**Effective hole mass, volume per atom, effective electron mass and density for crystals of space group Pm that contain tin**

Calculated effective hole mass, volume per atom, effective electron mass and density for 10 crystals of space group Pm that contain tin are given in the table. The calculations used r2SCAN as implemented in VASP. Calculations of this kind do not establish whether all of these crystals can actually be made, and some of them exist only on paper.

| crystal | hole mass (mₑ) | volume per atom (Å³) | electron mass (mₑ) | density (g/cm³) |
|---|---|---|---|---|
| Si5Sn3 | 0.1 | 25.2 | 0.20 | 4.1 |
| Si5Ge6Sn | 0.1 | 22.4 | 0.28 | 4.3 |
| Si10GeSn | 0.3 | 21.3 | 0.26 | 3.1 |
| ZnGa2SnN4 | 0.3 | 12.5 | 0.11 | 6.3 |
| Si5SnC6 | 0.6 | 11.2 | 0.29 | 4.1 |
| ZnAl2SnN4 | 0.6 | 11.9 | 0.20 | 5.1 |
| ZrHfSnPb3O9 | 0.8 | 14.2 | 0.38 | 9.0 |
| ZrGe2SnO6 | 1.2 | 13.8 | 0.66 | 5.4 |
| SiGe2SnO8 | 1.4 | 9.6 | 0.28 | 6.0 |
| Si2SnPbO8 | 2.1 | 10.3 | 0.32 | 6.8 |

On the whole, the effective hole mass runs against the volume per atom: where the volume per atom is larger, the effective hole mass is usually smaller. An exception is ZrGe2SnO6: its volume per atom (13.8 Å³) is larger than that of Si5SnC6 (11.2 Å³), yet its effective hole mass (1.2 mₑ) is larger than that of Si5SnC6 (0.6 mₑ). At the upper end of the volume per atom values is Si5Sn3 with 25.2 Å³. At the lower end is SiGe2SnO8 with 9.6 Å³. A mean volume per atom of 12.0 Å³ is found for the 4 crystals that contain oxygen, compared with 17.4 Å³ for the remainder.